**Table of minimum optical phonon frequency, formation energy and transverse speed of sound for crystals that contain sulfur**

Using UPET 0.3.1 with PET-OMAD-S+D3(BJ), the minimum optical phonon frequency, formation energy and transverse speed of sound were computed for 11 crystals that contain sulfur. The table below summarises the results.

\begin{tabular}{lrrrr}
\hline
crystal & structure & min. optical phonon at Γ (cm⁻¹) & formation energy (eV/atom) & transverse speed of sound (km/s) \\
\hline
MgCdHgS3 & P3m1 & 25.03 & -0.795 & 1.7 \\
Mg2Cd3Hg3S8 & P222 & 20.20 & -0.708 & 1.7 \\
Zn2Cd2TeS3 & P3m1 & 27.62 & -0.561 & 1.9 \\
Mg2Cd2TeS3 & R3m & 26.40 & -0.938 & 1.9 \\
Zn5Te2Se2S & R3m & 29.09 & -0.498 & 2.2 \\
Zn5Te2Se2S & Imm2 & 40.47 & -0.509 & 2.2 \\
Zn6Se5S & Cm & 45.58 & -0.643 & 2.3 \\
MgZn2CdS4 & Pm & 44.47 & -0.954 & 2.4 \\
MgZn5S6 & Pmm2 & 51.51 & -0.971 & 2.7 \\
BaHfS3 & P4mm & 47.67 & -2.004 & 2.9 \\
ZnBeS2 & Pmc2\_1 & 76.43 & -1.010 & 3.6 \\
\hline
\end{tabular}

The highest minimum optical phonon frequency in the table was that of ZnBeS2 (76.43 cm⁻¹), and the lowest was that of Mg2Cd3Hg3S8 (20.20 cm⁻¹). Crystals with a higher minimum optical phonon frequency tended to have a higher transverse speed of sound as well. Compared with MgZn2CdS4, Zn6Se5S had a higher minimum optical phonon frequency, 45.58 cm⁻¹ against 44.47 cm⁻¹, and yet a lower transverse speed of sound, 2.3 km/s against 2.4 km/s, contrary to the tendency. The 5 crystals that contain cadmium had a mean minimum optical phonon frequency of 28.74 cm⁻¹, compared with 48.46 cm⁻¹ for the others.